We look at the surface energy and mean nearest-neighbour distance of 17 films that contain indium. The numbers are calculated, not measured. The method is MACE-MPA-0, and the program is MACE.

| crystal | crystal structure | film | surface energy (J/m²) | mean nearest-neighbour distance (Å) |
|---|---|---|---|---|
| InS(010) | Pnnm | 10.7 Å | 0.6 | 2.552 |
| AlGaInAs3(11-20) | P3m1 | 4.2 Å | 0.5 | 2.468 |
| InAs(110) | zinc blende | 19.7 Å | 0.5 | 2.664 |
| AlIn2As2P(010) | Imm2 | 18.7 Å | 0.5 | 2.502 |
| InCuSe2(110) | I-42d | 6.2 Å | 0.3 | 2.445 |
| In3AsPN(11-20) | P3m1 | 4.0 Å | 0.3 | 2.322 |
| In3Ni2(0001) | P-3m1 | 15.8 Å | 0.9 | 2.673 |
| In3Sb2As(10-10) | P-3m1 | 14.2 Å | 0.3 | 2.885 |
| InAlN2(11-20) | R-3m | 7.6 Å | 1.5 | 2.060 |
| ScInN2(010) | C2/m | 8.1 Å | 1.9 | 2.177 |
| AlInO3(010) | Cc | 6.1 Å | 1.2 | 1.803 |
| CsInO2(11-20) | P6_3/mmc | 3.4 Å | 0.1 | 2.295 |
| ScAl2InN4(110) | Imma | 8.7 Å | 0.8 | 2.074 |
| AlIn2As3(11-20) | P3m1 | 6.4 Å | 0.5 | 2.548 |
| InSb2P3(11-20) | P-6m2 | 9.3 Å | 0.0 | 2.505 |
| LaZn2InAs(100) | P4/nmm | 7.1 Å | 0.5 | 2.759 |
| ZrMnInAu(110) | P4mm | 7.4 Å | 1.0 | 2.821 |

There is no clear tendency linking the surface energy to the mean nearest-neighbour distance here. Of all crystals in the table, In3Sb2As(10-10) has the largest mean nearest-neighbour distance, at 2.885 Å. The smallest mean nearest-neighbour distance belongs to AlInO3(010), at 1.803 Å.